The table lists density of states near the Fermi level and distance to the site's neighbours for 12 point defects in crystals that contain tin. I calculated all values with LDA in CP2K.

\begin{tabular}{lrrrr}
\hline
crystal & crystal structure & defect & DOS within 0.4 eV of the Fermi level (states/eV per atom) & mean distance to neighbours (Å) \\
\hline
Ti2HgSn & Pmmm & 12.5\% Bi & 0.8 & 2.98 \\
SnSb2Te2Se2 & R-3m & Bi-doped, cell of 28 atoms & 0.4 & 2.94 \\
Ge2Sn3 & Cm & 8.33\% Si & 0.4 & 2.93 \\
Zr4Ge3Sn & P3m1 & 16.7\% Sb, +2.4\% biaxial strain in the (0001) plane & 0.8 & 2.89 \\
Ge3Sn2 & Cm & 25\% In & 0.2 & 2.74 \\
GeSn & Imm2 & 20\% As & 0.3 & 2.65 \\
NiSnSb2 & R3m & Fe-doped, cell of 28 atoms & 0.6 & 2.44 \\
Si3Ge2SnC2 & Pm & 12.5\% P & 0.1 & 2.36 \\
SnO & P4/nmm & 25\% N, +1.2\% biaxial strain in the (001) plane & 0.2 & 2.17 \\
Si5Ge2SnC2 & R3m & 16.7\% B & 0.2 & 2.12 \\
Ge3Sn & Pmn2\_1 & 16.7\% B & 0.2 & 2.11 \\
Ge5Sn3 & P-43m & 8.33\% C & 0.1 & 2.06 \\
\hline
\end{tabular}

The density of states near the Fermi level and the distance to the site's neighbours tend to rise together in this table. Ge3Sn with 16.7% B and Si3Ge2SnC2 with 12.5% P go against this. Ge3Sn with 16.7% B has the higher density of states near the Fermi level (0.2 states/eV per atom against 0.1 states/eV per atom), yet its distance to the site's neighbours is smaller: 2.11 Å against 2.36 Å. I also find Zr4Ge3Sn with 16.7% Sb and Bi-doped SnSb2Te2Se2 out of line. With 0.8 states/eV per atom for Zr4Ge3Sn with 16.7% Sb and 0.4 states/eV per atom for Bi-doped SnSb2Te2Se2, Zr4Ge3Sn with 16.7% Sb has the higher density of states near the Fermi level. Its distance to the site's neighbours, 2.89 Å, is still smaller than that of Bi-doped SnSb2Te2Se2, 2.94 Å.